Computed minimum direct gap and lattice parameter a of crystals with the half-Heusler structure that contain silicon

Using GPAW 26.7.0 with r2SCAN, we calculated the minimum direct gap and lattice parameter a of 7 crystals with the half-Heusler structure that contain silicon, and the results are collected in the table.

| crystal | minimum direct gap (eV) | a (Å) |
|---|---|---|
| LiInSi | 0.98 | 6.232 |
| VIrSi | 1.27 | 5.719 |
| VCoSi | 1.41 | 5.395 |
| LiGaSi | 1.52 | 5.888 |
| ScAuSi | 1.70 | 6.167 |
| LiAlSi | 1.97 | 5.926 |
| TiPtSi | 2.08 | 5.872 |

Between lattice parameter a and minimum direct gap, the table shows no evident link. Values of minimum direct gap range from 0.98 eV for LiInSi up to 2.08 eV for TiPtSi.